The maximum gap near the Fermi level and maximum atomic spin moment of 9 point defects in crystals that contain oxygen were calculated with HSEsol by means of the unnamed code. The values are reported in the table below. The geometries had been obtained in advance by relaxation with PBEsol.

\begin{tabular}{lrrrr}
\hline
crystal & crystal structure & defect & max. gap near the Fermi level (eV) & max. spin moment of an atom (μB) \\
\hline
ThHfSi2O8 & I-4m2 & F-doped, cell of 36 atoms & 5.0 & 0.237 \\
Sr2HfTiO6 & I4/m & Sr vacancy, cell of 39 atoms & 3.9 & 0.126 \\
HfO2 & Pca2\_1 & Nb-doped, cell of 24 atoms & 3.2 & 0.473 \\
LuScSi2O7 & C2 & Si vacancy, cell of 32 atoms & 3.2 & 0.920 \\
BaTiO3 & P4mm & Ba vacancy, cell of 29 atoms & 2.6 & 0.399 \\
PbTiO3 & P4mm & Sb-doped, +2\% biaxial strain in the (001) plane, cell of 40 atoms & 2.4 & 0.362 \\
HfTiO4 & Pc & Hf vacancy, cell of 23 atoms & 1.7 & 0.678 \\
Li2TaNbO6 & R3 & Nb vacancy, cell of 39 atoms & 1.6 & 0.932 \\
NiS2O8 & R3 & Cl-doped, cell of 33 atoms & 0.8 & 1.136 \\
\hline
\end{tabular}

Of all entries, the maximum atomic spin moment of Cl-doped NiS2O8 is the largest, with 1.136 μB. The maximum atomic spin moment of the Sr vacancy in Sr2HfTiO6 is the smallest, with 0.126 μB. Crystals with a larger maximum gap near the Fermi level tend to have a smaller maximum atomic spin moment. The tendency does not hold for the Si vacancy in LuScSi2O7 and Sb-doped PbTiO3. Here the Si vacancy in LuScSi2O7 has the larger maximum gap near the Fermi level (3.2 eV, against 2.4 eV for Sb-doped PbTiO3), but its maximum atomic spin moment, 0.920 μB, is larger than the 0.362 μB found for Sb-doped PbTiO3.